# Table of band gap, electron affinity and ionisation energy for sheets that contain selenium

Calculated values of the band gap, electron affinity and ionisation energy for 9 sheets that contain selenium are collected in the table. The calculations used PBE+D3 in PySCF 2.15.1. Before these calculations, the structures had been relaxed with another method, PBE+D3(BJ).

<table>
<tr><th>crystal</th><th>form</th><th>band gap (eV)</th><th>electron affinity (eV)</th><th>ionisation energy (eV)</th></tr>
<tr><td>GaSe</td><td>3 layers</td><td>1.21</td><td>4.034</td><td>5.246</td></tr>
<tr><td>Sb4Te3Se3</td><td>2 layers</td><td>0.28</td><td>4.345</td><td>4.629</td></tr>
<tr><td>Sb2Te2Se</td><td>2 layers</td><td>0.42</td><td>4.355</td><td>4.776</td></tr>
<tr><td>InSe</td><td>single layer</td><td>1.62</td><td>4.357</td><td>5.977</td></tr>
<tr><td>HgSnSe2</td><td>2 layers</td><td>0.86</td><td>4.525</td><td>5.386</td></tr>
<tr><td>GaInSeS</td><td>2 layers</td><td>1.14</td><td>4.615</td><td>5.756</td></tr>
<tr><td>BiSbTeSe2</td><td>turned 180°, Se over Se</td><td>0.73</td><td>4.672</td><td>5.406</td></tr>
<tr><td>SnSe2</td><td>single layer</td><td>0.76</td><td>5.362</td><td>6.123</td></tr>
<tr><td>GeSn2Se6</td><td>2 layers</td><td>0.26</td><td>5.520</td><td>5.779</td></tr>
</table>

In most cases, a crystal with a larger electron affinity also has a higher ionisation energy. Against this tendency, BiSbTeSe2 has a larger electron affinity than InSe (4.672 eV against 4.357 eV) and still a lower ionisation energy (5.406 eV against 5.977 eV). At the top of the range of electron affinity is GeSn2Se6 with 5.520 eV. At the bottom is GaSe with 4.034 eV.